### Crystals of the CsCl type: calculated shear modulus and mean nearest-neighbour distance

We begin with a table of 16 crystals of the CsCl type. It shows the shear modulus and mean nearest-neighbour distance of each crystal, calculated in VASP 6.6.1 with r2SCAN.

```json
[
  {"crystal": "AlRu", "shear modulus (GPa)": 118.48, "mean nearest-neighbour distance (Å)": 2.5845},
  {"crystal": "LuAu", "shear modulus (GPa)": 46.05, "mean nearest-neighbour distance (Å)": 3.0402},
  {"crystal": "TiOs", "shear modulus (GPa)": 145.77, "mean nearest-neighbour distance (Å)": 2.6702},
  {"crystal": "SrHg", "shear modulus (GPa)": 17.40, "mean nearest-neighbour distance (Å)": 3.4369},
  {"crystal": "TaCo", "shear modulus (GPa)": 98.97, "mean nearest-neighbour distance (Å)": 2.6606},
  {"crystal": "CsI", "shear modulus (GPa)": 7.49, "mean nearest-neighbour distance (Å)": 3.9956},
  {"crystal": "ScNi", "shear modulus (GPa)": 48.77, "mean nearest-neighbour distance (Å)": 2.7294},
  {"crystal": "MgRh", "shear modulus (GPa)": 65.87, "mean nearest-neighbour distance (Å)": 2.6745},
  {"crystal": "HfPt", "shear modulus (GPa)": 36.30, "mean nearest-neighbour distance (Å)": 2.8666},
  {"crystal": "YAu", "shear modulus (GPa)": 35.87, "mean nearest-neighbour distance (Å)": 3.1066},
  {"crystal": "TiAu", "shear modulus (GPa)": 23.56, "mean nearest-neighbour distance (Å)": 2.8221},
  {"crystal": "TaW", "shear modulus (GPa)": 65.70, "mean nearest-neighbour distance (Å)": 2.7975},
  {"crystal": "CsCl", "shear modulus (GPa)": 11.18, "mean nearest-neighbour distance (Å)": 3.5875},
  {"crystal": "AlPd", "shear modulus (GPa)": 59.06, "mean nearest-neighbour distance (Å)": 2.6431},
  {"crystal": "CuPd", "shear modulus (GPa)": 51.34, "mean nearest-neighbour distance (Å)": 2.5839},
  {"crystal": "RbAu", "shear modulus (GPa)": 9.16, "mean nearest-neighbour distance (Å)": 3.5499}
]
```

Of the crystals in the table, CsI has the largest mean nearest-neighbour distance, 3.9956 Å, and CuPd has the smallest, 2.5839 Å. When we compare shear modulus and mean nearest-neighbour distance, we find that they tend to move in opposite directions: a higher shear modulus mostly goes with a smaller mean nearest-neighbour distance. The trend does not hold for TiOs and CuPd. Although the shear modulus of TiOs is higher (145.77 GPa compared with 51.34 GPa), its mean nearest-neighbour distance of 2.6702 Å is larger than the 2.5839 Å of CuPd.